Crystals that contain vanadium: longitudinal speed of sound, mean nearest-neighbour distance, density and minimum optical phonon frequency

We calculated the longitudinal speed of sound, mean nearest-neighbour distance, density and minimum optical phonon frequency of 8 crystals that contain vanadium with LDA, using VASP. The table collects the results.

```
crystal         longitudinal speed of sound (km/s)  mean nearest-neighbour distance (Å)  density (g/cm³)  min. optical phonon at Γ (cm⁻¹)
HfVSi2 (Pmmm)                                5.387                                 2.61            8.200                              -72
NaVSeS (P-6m2)                               5.686                                 2.50            4.604                               53
VWSi2 (Pmmm)                                 6.154                                 2.49            9.129                             -137
Ta2VN3 (R32)                                 7.462                                 2.14           12.824                              233
Sc2VN3 (P-3m1)                              10.201                                 2.13            5.141                              178
V3Al3N8 (P-6)                                8.315                                 1.77            3.372                               81
VGaO4 (Cmcm)                                 6.450                                 1.74            4.584                              152
VAlO4 (Cmcm)                                 7.613                                 1.73            3.745                              184
```

- The longitudinal speed of sound ranges from 5.387 km/s for HfVSi2 up to 10.201 km/s for Sc2VN3.
- Crystals with a higher longitudinal speed of sound mostly have a smaller mean nearest-neighbour distance.
- VGaO4 and Sc2VN3 are one counterexample. The longitudinal speed of sound of Sc2VN3 (10.201 km/s) is higher than that of VGaO4 (6.450 km/s), but the mean nearest-neighbour distance of Sc2VN3 (2.13 Å) is larger than that of VGaO4 (1.74 Å).
- Of the crystals here, 3 contain nitrogen. The longitudinal speed of sound averages 8.659 km/s among them and 6.258 km/s among the rest.

If a phonon frequency in the table is below zero, it is imaginary, and the structure is not stable in this form. That is the convention used throughout.